The table lists 8 point defects in crystals that contain scandium with their density of states near the Fermi level and distance to the site's neighbours. All values come from r2SCAN calculations run in VASP 6.6.1.

| crystal | crystal structure | defect | DOS within 0.4 eV of the Fermi level (states/eV per atom) | mean distance to neighbours (Å) |
|---|---|---|---|---|
| ScSn3 | P6_3/mmc | 25% Lu | 0.5 | 3.288 |
| ScH2 | fluorite | 6.25% O | 0.2 | 2.063 |
| ScNi2 | cubic Laves | Zr-doped, cell of 24 atoms | 0.7 | 2.876 |
| YSc2N3 | P-3m1 | Hf-doped, cell of 24 atoms | 0.1 | 2.245 |
| ScAuSi | P-6m2 | Ag-doped, cell of 24 atoms | 0.4 | 2.514 |
| ScS | rock salt | Br-doped, cell of 32 atoms | 0.5 | 2.835 |
| ScTaC2 | Pmmn | 25% B | 0.3 | 2.323 |
| Sc2BC2 | I4/mmm | Ti-doped, cell of 25 atoms | 0.3 | 2.245 |

ScSn3 with 25% Lu has the largest distance to the site's neighbours here, 3.288 Å. ScH2 with 6.25% O has the smallest, 2.063 Å. The distance to the site's neighbours and the density of states near the Fermi level tend to move together. A larger distance to the site's neighbours usually comes with a higher density of states near the Fermi level. There can be exceptions. Compare ScSn3 with 25% Lu with Zr-doped ScNi2. The distance to the site's neighbours is 3.288 Å for ScSn3 with 25% Lu and 2.876 Å for Zr-doped ScNi2. The density of states near the Fermi level is 0.5 states/eV per atom for ScSn3 with 25% Lu and 0.7 states/eV per atom for Zr-doped ScNi2. So here the trend breaks, since the density of states near the Fermi level of ScSn3 with 25% Lu is lower.